**Crystals of space group I4/mmm that contain tin: bulk modulus, Poisson's ratio, longitudinal speed of sound and mean nearest-neighbour distance**

Each row is one of 12 crystals of space group I4/mmm that contain tin. The columns give the bulk modulus, Poisson's ratio, longitudinal speed of sound and mean nearest-neighbour distance. These are calculated values (PET-OMat-S, UPET 0.3.1).

| crystal | bulk modulus (GPa) | Poisson's ratio | longitudinal speed of sound (km/s) | mean nearest-neighbour distance (Å) |
|---|---|---|---|---|
| Nb4Sn3 | 132.25 | 0.296 | 5.0 | 2.94 |
| NiCuSn | 119.33 | 0.323 | 4.5 | 2.56 |
| CuPdSn | 103.48 | 0.349 | 4.0 | 2.68 |
| Cd4SnSe5 | 54.89 | 0.288 | 3.7 | 2.86 |
| AgPdSn | 91.38 | 0.362 | 3.7 | 2.79 |
| NiAuSn | 102.54 | 0.378 | 3.5 | 2.70 |
| SnPb2SeS2 | 48.69 | 0.294 | 3.4 | 2.98 |
| SnPb4Se5 | 42.85 | 0.277 | 3.1 | 3.07 |
| Sn2Pb2Te3Se | 40.53 | 0.292 | 3.1 | 3.15 |
| Sn | 49.31 | 0.429 | 2.9 | 3.33 |
| AgSn3 | 55.41 | 0.455 | 2.9 | 3.27 |
| InSn3 | 41.46 | 0.441 | 2.6 | 3.33 |

- As a rule, a higher bulk modulus comes with a higher longitudinal speed of sound. There may be exceptions.
- Take AgSn3 and SnPb2SeS2. The bulk modulus of AgSn3 is higher (55.41 GPa vs. 48.69 GPa), but its longitudinal speed of sound is lower (2.9 km/s vs. 3.4 km/s). This goes against the trend.
- Nb4Sn3 has the highest bulk modulus in the table, with 132.25 GPa. Sn2Pb2Te3Se has the lowest bulk modulus, with 40.53 GPa.
- Group the crystals by whether they contain selenium. The 4 that do have a mean bulk modulus of 46.74 GPa. Those that do not have a mean of 86.89 GPa.